The lattice parameters a tabulated here were calculated for 11 crystals of the Cu3Au type. The calculations used PBEsol+D3 and were run in GPAW. The mean atomic mass is not a calculated result but follows directly from the chemical formula.

```
crystal	mean atomic mass (u)	a (Å)
In3Sb	116.55	4.68
InAg3	109.61	4.09
Ti3Sn	65.58	4.06
Ti3Nb	59.13	4.02
Ag3Au	130.15	4.02
Pt3Sn	175.99	3.97
TiAl3	32.20	3.92
PtMo3	120.73	3.89
TiPt3	158.28	3.86
TiRh3	89.15	3.77
AlCu3	54.41	3.59
```

The mean atomic mass and the lattice parameter a do not appear to be related in any consistent way here. At 4.68 Å, the lattice parameter a of In3Sb exceeds that of every other entry, and at 3.59 Å, the lattice parameter a of AlCu3 is below all the rest.